The table lists electronic permittivity, birefringence, static permittivity and effective electron mass for 7 crystals of four elements, calculated with PBEsol in the unnamed plane-wave code.

| crystal | structure | electronic relative permittivity | birefringence, extraordinary less ordinary index | static relative permittivity | electron mass (mₑ) |
|---|---|---|---|---|---|
| Y2ScInF12 | I-42m | 2.09 | −0.004 | 8.39 | 0.961 |
| Cs2LiYCl6 | Fm-3m | 3.07 | 0.000 | 10.09 | 1.228 |
| MgHfAl2O6 | R3 | 3.81 | −0.050 | 13.10 | 0.616 |
| AlGaI6O18 | P3 | 4.51 | −0.082 | 9.95 | 0.679 |
| MgAlGaSe4 | I-4 | 6.22 | 0.059 | 8.96 | 0.195 |
| AlGaAg2S4 | I-4 | 6.78 | −0.056 | 9.18 | 0.176 |
| AlAgSiSe4 | I-4 | 7.59 | −0.038 | 9.81 | 0.201 |

Of all crystals here, Cs2LiYCl6 has the largest effective electron mass and AlGaAg2S4 the smallest. A smaller effective electron mass is mostly found in crystals whose electronic permittivity is higher.

Compare Cs2LiYCl6 and Y2ScInF12: the electronic permittivity is higher for Cs2LiYCl6 (3.07, against 2.09), but the effective electron mass is larger (1.228 mₑ, against 0.961 mₑ). Mean effective electron mass: 0.350 mₑ for the 3 crystals that contain gallium, 0.751 mₑ for the rest.